Calculated minimum direct gaps of 8 crystals of three elements (LDA, VASP). The crystal structures had been relaxed with PBE before these calculations. Mean atomic masses follow from the formulas, not from the calculations.

```
crystal,structure,mean atomic mass (u),minimum direct gap (eV)
Na3Ag2F5,Immm,38,1.1
LaBO3,P2_1/m,40,4.2
HfWO5,Pmm2,63,1.5
TaBiO4,I4_1/a,76,3.5
NbAlO4,Imm2,31,3.6
InCuO2,Pna2_1,53,0.5
CsBa2Br5,I4/mcm,101,4.1
CsSn2Br5,I4/mcm,96,2.5
```

LaBO3 has the largest minimum direct gap (4.2 eV), InCuO2 the smallest minimum direct gap (0.5 eV). The minimum direct gap does not follow the mean atomic mass in any clear way here.